Computed density, mean nearest-neighbour distance and formation energy in crystals that contain zirconium

The values in this table were calculated, not taken from elsewhere: density, mean nearest-neighbour distance and formation energy for 16 crystals that contain zirconium, from r2SCAN runs in VASP.

| crystal | structure | density (g/cm³) | mean nearest-neighbour distance (Å) | formation energy (eV/atom) |
|---|---|---|---|---|
| ZrHf2NbO8 | C222 | 6.71 | 2.043 | −3.5276 |
| Zr2GeO6 | C222 | 2.88 | 1.844 | −2.8549 |
| Zr2SnPb3O9 | Amm2 | 8.19 | 2.105 | −2.3841 |
| Zr2N2O | Cc | 5.82 | 2.066 | −2.3803 |
| ZrHfSO | P3m1 | 9.00 | 2.431 | −2.0630 |
| Zr2SN2 | P-3m1 | 5.51 | 2.275 | −2.0166 |
| ZrHf2Ti2N5 | Imm2 | 9.33 | 2.199 | −1.9579 |
| Zr3HfC2N2 | Pmm2 | 8.42 | 2.274 | −1.5921 |
| ZrS2 | fluorite | 4.22 | 2.708 | −1.5141 |
| Zr2MoN3 | P-3m1 | 7.78 | 2.238 | −1.3881 |
| Zr4AlInN2 | P-6m2 | 6.55 | 2.465 | −1.2406 |
| ZrWN2 | R-3m | 11.43 | 2.213 | −0.9232 |
| Zr3Nb2C5 | I4/mmm | 6.98 | 2.277 | −0.8895 |
| ZrNbSi2 | Pmc2_1 | 6.06 | 2.543 | −0.7753 |
| ZrSi | rock salt | 5.02 | 2.702 | −0.7536 |
| LiZr | P4/nmm | 3.75 | 2.994 | 0.0909 |

Of all the crystals in the table, LiZr came out with the largest mean nearest-neighbour distance, 2.994 Å, while Zr2GeO6 came out with the smallest mean nearest-neighbour distance, 1.844 Å. Crystals with a higher formation energy mostly had a larger mean nearest-neighbour distance as well. ZrWN2 and ZrHfSO did not fit this. The formation energy of ZrWN2 was higher (−0.9232 eV/atom against −2.0630 eV/atom), but its mean nearest-neighbour distance was smaller, 2.213 Å against 2.431 Å. Zr3Nb2C5 and ZrS2 broke the trend as well: Zr3Nb2C5 had the higher formation energy (−0.8895 eV/atom against −1.5141 eV/atom), yet its mean nearest-neighbour distance was smaller than that of ZrS2 (2.277 Å against 2.708 Å).